What follows is a table of 6 films that contain silver. The work function and density of states near the Fermi level in it were calculated at the r2SCAN level with VASP. Before these calculations, the structures had been relaxed with a different method, LDA.

| crystal | crystal structure | film | work function (eV) | DOS within 0.2 eV of the Fermi level (states/eV per atom) |
|---|---|---|---|---|
| Ag2F(11-20) | CdI2 type | 5.8 Å | 4.53 | 0.1 |
| Al2CuAg(110) | – | 8 Å, Ag at the surface | 4.37 | 0.4 |
| HfTiAg(001) | – | 12 Å, Hf at the surface | 4.14 | 1.0 |
| MgAg2(001) | Immm | 17.7 Å | 4.11 | 0.3 |
| ZrTiAg(001) | – | 12 Å, Zr at the surface | 4.05 | 1.0 |
| Ti2Ag(001) | I4/mmm | 11.8 Å | 3.93 | 1.5 |

In this set, Ti2Ag(001) has the highest density of states near the Fermi level, 1.5 states/eV per atom, and Ag2F(11-20) the lowest, 0.1 states/eV per atom. As a rough rule, crystals with a higher density of states near the Fermi level here tend to have a smaller work function, though not in every case. Compare Al2CuAg(110) with MgAg2(001). Although Al2CuAg(110) has the higher density of states near the Fermi level, 0.4 states/eV per atom against 0.3 states/eV per atom, its work function of 4.37 eV is larger than that of MgAg2(001), 4.11 eV. The mean density of states near the Fermi level is 1.2 states/eV per atom for the 3 crystals that contain titanium and 0.3 states/eV per atom for all the others.